Calculated density, mean nearest-neighbour distance and formation energy for crystals that contain lead

I ran SevenNet-0 calculations in SevenNet 0.13.0 for 15 crystals that contain lead, and the table gives their density, mean nearest-neighbour distance and formation energy. The mean atomic mass is fixed by the formula of each crystal, so it is not an output of the calculations. Not all of these crystals are known to be makeable, and some exist only on paper. Calculations like these do not settle that.

| crystal | structure | density (g/cm³) | mean nearest-neighbour distance (Å) | formation energy (eV/atom) | mean atomic mass (u) |
|---|---|---|---|---|---|
| YPb2 | Cmce | 9.39 | 3.197 | -0.3582 | 167.77 |
| ZnSnPb6Te5Se3 | Amm2 | 7.54 | 3.052 | -0.4298 | 143.89 |
| CdPbSe2 | P4/mmm | 7.34 | 2.998 | -0.4919 | 119.39 |
| TiPbSe3 | P4mm | 5.75 | 2.549 | -0.8065 | 98.40 |
| Ba2PbO4 | I4/mmm | 6.98 | 2.308 | -2.0401 | 77.98 |
| BaSrPb2O6 | Imm2 | 7.63 | 2.283 | -1.7484 | 73.53 |
| PbZrO3 | cubic perovskite | 7.72 | 2.279 | -2.4107 | 69.28 |
| ZrHfSnPbO6 | F-43m | 7.88 | 2.252 | -2.4368 | 69.16 |
| HfPbO3 | cubic perovskite | 10.03 | 2.250 | -2.5794 | 86.74 |
| ZrRuPb2O6 | Pmm2 | 8.20 | 2.099 | -1.6905 | 70.27 |
| CaRu2PbO6 | I-42m | 7.39 | 2.092 | -1.3817 | 54.54 |
| Zr2TiPb3O9 | Amm2 | 7.63 | 2.078 | -2.4109 | 66.39 |
| MgZr2PbO6 | R3m | 5.61 | 2.068 | -2.5917 | 50.99 |
| SiGe2PbO8 | P3m1 | 3.07 | 1.712 | -1.5571 | 42.38 |
| Si3PbO8 | C2 | 3.59 | 1.670 | -2.2436 | 34.95 |

Where the mean nearest-neighbour distance is larger, the mean atomic mass is mostly higher too. The tendency does not hold for BaSrPb2O6 and HfPbO3. With 2.283 Å against 2.250 Å, BaSrPb2O6 has the larger mean nearest-neighbour distance, but its mean atomic mass, 73.53 u, is lower than that of HfPbO3, 86.74 u. Another exception concerns ZrHfSnPbO6 and ZrRuPb2O6: ZrHfSnPbO6 has the larger mean nearest-neighbour distance (2.252 Å against 2.099 Å), yet its mean atomic mass of 69.16 u is lower than the 70.27 u of ZrRuPb2O6. Of the crystals in the table, YPb2 has the largest mean nearest-neighbour distance, at 3.197 Å, and Si3PbO8 has the smallest mean nearest-neighbour distance, at 1.670 Å.